Crystals that contain selenium: band gaps

Below are band gaps of 10 crystals that contain selenium, calculated with WC using FLEUR MaX-R8.1. Before these calculations, all structures had been relaxed with r2SCAN. The mean atomic mass follows directly from each formula and is not a result of the calculations.

```
crystal       structure  band gap (eV)  mean atomic mass (u)
KAuSe              Cmcm           1.77                105.01
RbAuSe             Cmcm           1.68                120.47
CsAuSe             Cmcm           1.62                136.28
InSe               Pnnm           0.82                 96.90
NaGaSe2            R-3m           0.49                 62.66
Zn2Cd2Te2SeS       Pmm2           0.38                 90.23
SnSe2              Pbcn           0.00                 92.22
MgHgTeSe            R3m           0.00                107.87
NiSe2              Pnnm           0.00                 72.21
PbSe          CsCl type           0.00                143.09
```

No clear trend links mean atomic mass to band gap in this set. Averaged over the 3 crystals that contain gold, the band gap is 1.69 eV. The remaining crystals average 0.24 eV. Along the series KAuSe 1.77 eV, RbAuSe 1.68 eV, CsAuSe 1.62 eV, where one element moves down its group, the band gap falls at each step.